The work function and density of states near the Fermi level of films with (11-20) faces that contain carbon

The table lists the work function and density of states near the Fermi level of 7 films with (11-20) faces that contain carbon, calculated with PBEsol in VASP 6.6.1.

| crystal | crystal structure | film | work function (eV) | DOS within 0.2 eV of the Fermi level (states/eV per atom) |
|---|---|---|---|---|
| TaMoCN(11-20) | P-6m2 | 5.8 Å | 3.934 | 0.53 |
| TaNbCN(11-20) | R-3m | 6.3 Å | 3.913 | 0.56 |
| TiNbCN(11-20) | P3m1 | 4.4 Å | 3.796 | 0.78 |
| Si3GeSn2C4(11-20) | R3m | 5.1 Å | 4.767 | 0.33 |
| Ge3C(11-20) | P-6m2 | 5.4 Å | 4.615 | 0.28 |
| Si3Ge3C2(11-20) | P3m1 | 5.0 Å | 4.828 | 0.41 |
| CrMoCN(11-20) | P3m1 | 5.6 Å | 4.258 | 0.65 |

- No crystal in the table exceeds the work function of Si3Ge3C2(11-20) (4.828 eV), and none falls below that of TiNbCN(11-20) (3.796 eV).
- As a tendency, crystals whose work function is larger have a lower density of states near the Fermi level.
- A counterexample is Si3Ge3C2(11-20), whose work function of 4.828 eV is larger than the 4.615 eV of Ge3C(11-20), while its density of states near the Fermi level, 0.41 states/eV per atom, is higher than the 0.28 states/eV per atom found for Ge3C(11-20).
- For the 3 crystals that contain germanium, the work function averages 4.737 eV. The remaining crystals average 3.975 eV.